## Density, volume per atom, band gap and effective electron mass for a set of crystals of space group C2/m

The table lists 7 crystals of space group C2/m with their density, volume per atom, band gap and effective electron mass. We calculate all values with PBE in SIESTA.

| crystal | density (g/cm³) | volume per atom (Å³) | band gap (eV) | electron mass (mₑ) |
|---|---|---|---|---|
| LiAg3Br4 | 5.5 | 24.3 | 1.46 | 0.233 |
| Y2Sc2GaN5 | 5.3 | 12.7 | 0.58 | 0.333 |
| Na3GaO3 | 3.1 | 14.2 | 2.24 | 0.359 |
| Ba2LaNbSe6 | 5.2 | 31.1 | 0.39 | 0.373 |
| Na6LiAuS4 | 2.8 | 23.6 | 2.45 | 0.405 |
| Li7InO4 | 2.3 | 13.5 | 0.74 | 0.630 |
| NaLiCO3 | 2.2 | 11.3 | 4.19 | 0.685 |

The table shows a trend. The effective electron mass is usually smaller in crystals whose density is higher. An exception is Ba2LaNbSe6 against Na3GaO3. Its density is higher (5.2 g/cm³ against 3.1 g/cm³), yet its effective electron mass is larger (0.373 mₑ against 0.359 mₑ). Group the crystals. Those that contain oxygen (3 of them) average 0.558 mₑ in effective electron mass. The remaining ones average 0.336 mₑ. At the top of the effective electron mass scale stands NaLiCO3, with 0.685 mₑ. At the bottom stands LiAg3Br4, with 0.233 mₑ. With PBE, band gaps usually come out smaller than measured values.